Computed minimum optical phonon frequency, lattice parameter a and formation energy across crystals with the antifluorite structure

We report the minimum optical phonon frequency, lattice parameter a and formation energy of 14 crystals with the antifluorite structure. The values were obtained from MACE-MPA-0 calculations in MACE. The mean atomic mass follows from the formula alone and does not come from the calculations.

| crystal | mean atomic mass (u) | min. optical phonon at Γ (cm⁻¹) | a (Å) | formation energy (eV/atom) |
|---|---|---|---|---|
| Li2S | 15.3 | 303.3 | 5.730 | -1.34 |
| Be2Ge | 30.2 | 288.6 | 5.341 | 0.25 |
| Al2Co | 37.6 | 225.2 | 5.623 | -0.29 |
| Be2Sn | 45.6 | 184.4 | 5.731 | 0.54 |
| Co2P | 49.6 | 281.5 | 5.145 | -0.56 |
| Ti2Ni | 51.5 | 173.0 | 5.796 | 0.03 |
| Mg2Sn | 55.8 | 190.2 | 6.774 | -0.19 |
| Al2Sn | 57.6 | 164.1 | 6.642 | 0.31 |
| Ca2Sn | 66.3 | 132.8 | 7.529 | -0.61 |
| Ag2O | 77.2 | 52.5 | 5.760 | 0.03 |
| Rh2P | 78.9 | 252.8 | 5.522 | -0.80 |
| Mg2Pt | 81.2 | 183.4 | 6.256 | -0.63 |
| Al2Pt | 83.0 | 223.8 | 5.933 | -0.90 |
| Hg2Sn | 173.3 | 51.3 | 7.086 | 0.07 |

Li2S shows the highest minimum optical phonon frequency, 303.3 cm⁻¹. At the other end, Hg2Sn has the lowest minimum optical phonon frequency, 51.3 cm⁻¹. The lattice parameter a mostly decreases as the minimum optical phonon frequency increases, so a higher minimum optical phonon frequency usually means a smaller lattice parameter a. A departure from this pattern appears for Mg2Sn and Ag2O. The minimum optical phonon frequency is higher for Mg2Sn (190.2 cm⁻¹) than for Ag2O (52.5 cm⁻¹), yet the lattice parameter a is larger for Mg2Sn (6.774 Å) than for Ag2O (5.760 Å). Along Be2Sn 184.4 cm⁻¹, Mg2Sn 190.2 cm⁻¹, Ca2Sn 132.8 cm⁻¹, where only one element changes down a group, the minimum optical phonon frequency goes up at some steps and down at others. Separating the 5 crystals that contain tin from the rest gives mean minimum optical phonon frequency values of 144.6 cm⁻¹ and 220.5 cm⁻¹, respectively.